# Computed mean nearest-neighbour distance, formation energy and density of crystals that contain iron

For 9 crystals that contain iron, we calculated the mean nearest-neighbour distance, formation energy and density with MACE-MPA-0, using MACE. The results are given below. No calculation enters the mean atomic mass, which is fixed by the chemical formula.

```
crystal        structure  mean nearest-neighbour distance (Å)  formation energy (eV/atom)  density (g/cm³)  mean atomic mass (u)
FeNiB               Fmmm                                 2.14                     −0.2503              7.8                  41.8
FeCo                Cmmm                                 2.45                     −0.0084              8.2                  57.4
Fe3Ni5              Pmm2                                 2.49                     −0.0246              8.4                  57.6
Fe2Ni5              Immm                                 2.49                     −0.0433              8.6                  57.9
Fe2Ru               Fmmm                                 2.50                      0.1667              9.1                  70.9
Fe4PdRu             Cmme                                 2.51                      0.1190              9.0                  71.8
Fe2CoPd             Pmmm                                 2.51                      0.0234              9.0                  69.3
Fe5CoRh4            P4/m                                 2.55                     −0.0462              9.4                  75.0
Fe2CoNi2Pd2Pt       Pmmm                                 2.60                     −0.0788             11.0                  87.0
```

Of the crystals in the table, Fe2Ru has the highest formation energy (0.1667 eV/atom) and FeNiB the lowest formation energy (−0.2503 eV/atom). In this table, the formation energy and the density vary largely independently of each other. The 4 crystals that contain nickel have a mean formation energy of −0.0993 eV/atom, compared with 0.0509 eV/atom for the others.